**Crystals of space group I4_1md: bulk modulus, lattice parameter c, elastic constant C33 and volume per atom**

For this comparison I took 12 crystals of space group I4_1md and calculated their bulk modulus, lattice parameter c, elastic constant C33 and volume per atom with PET-MAD-S 1.6, using UPET 0.3.1.

<table>
<tr><th>crystal</th><th>bulk modulus (GPa)</th><th>c (Å)</th><th>C33 (GPa)</th><th>volume per atom (Å³)</th></tr>
<tr><td>NbBi</td><td>121.2</td><td>12.613</td><td>161.44</td><td>23.052</td></tr>
<tr><td>LuAgSeS</td><td>75.6</td><td>11.855</td><td>93.56</td><td>22.161</td></tr>
<tr><td>TaGe</td><td>169.4</td><td>11.759</td><td>245.28</td><td>17.678</td></tr>
<tr><td>TaAs</td><td>150.7</td><td>11.598</td><td>214.72</td><td>17.325</td></tr>
<tr><td>NbP</td><td>168.9</td><td>11.434</td><td>240.51</td><td>15.981</td></tr>
<tr><td>TaP</td><td>169.5</td><td>11.319</td><td>237.43</td><td>15.676</td></tr>
<tr><td>MoP</td><td>193.1</td><td>11.222</td><td>285.78</td><td>14.459</td></tr>
<tr><td>WP</td><td>253.5</td><td>11.185</td><td>337.89</td><td>14.449</td></tr>
<tr><td>Ga2TeSe2</td><td>25.6</td><td>10.786</td><td>42.99</td><td>28.982</td></tr>
<tr><td>NbN</td><td>297.8</td><td>10.337</td><td>542.29</td><td>10.914</td></tr>
<tr><td>Ga2TeS2</td><td>31.5</td><td>10.205</td><td>61.06</td><td>25.871</td></tr>
<tr><td>B2TeS2</td><td>72.3</td><td>8.761</td><td>152.56</td><td>17.017</td></tr>
</table>

NbN has the highest elastic constant C33 here (542.29 GPa), while Ga2TeSe2 sits at the other end with 42.99 GPa. The elastic constant C33 and the bulk modulus largely move in step: the higher the one, the higher the other, as a rule. TaGe and TaP break the pattern. With 245.28 GPa, TaGe has the higher elastic constant C33 (against 237.43 GPa for TaP), while its bulk modulus of 169.4 GPa is lower than the 169.5 GPa of TaP. On average, the elastic constant C33 is 85.54 GPa for the 3 crystals that contain tellurium and 262.10 GPa for the rest.